This table gathers calculated substitution energy and distance to the site's neighbours for 10 point defects in crystals that contain hafnium. The calculations were done in UPET with PET-OMat-S.

```
crystal    crystal structure                             defect  substitution energy (eV)  mean distance to neighbours (Å)
Hf4CN                   Cmmm          W-doped, cell of 24 atoms                     0.758                            2.161
HfWN2                  P-6m2         Sn-doped, cell of 36 atoms                     3.658                            2.374
ZrHfC                 Pmn2_1         Mo-doped, cell of 24 atoms                     0.633                            2.178
ZrHfTaS6                   –  As-doped, sheet, cell of 27 atoms                     2.075                            2.638
Zr2HfCN2                I4mm          W-doped, cell of 30 atoms                     3.472                            2.298
ZrHfGe2O8                I-4         In-doped, cell of 24 atoms                     2.564                            2.058
Hf3As2S3               P-62m          P-doped, cell of 24 atoms                    -0.116                            2.832
HfO2                  Pca2_1         Nb-doped, cell of 24 atoms                     3.778                            2.138
Hf2TiCN2                P3m1          B-doped, cell of 24 atoms                     0.836                            2.247
ZrHf3O8                 Amm2          Y-doped, cell of 24 atoms                     2.104                            2.264
```

For these crystals, the substitution energy and the distance to the site's neighbours seem to vary independently of each other. Among the crystals that contain oxygen, 3 in all, the mean distance to the site's neighbours is 2.153 Å, while the remaining crystals average 2.390 Å.

The defect energies are for neutral defects, with atoms exchanged with the pure elements.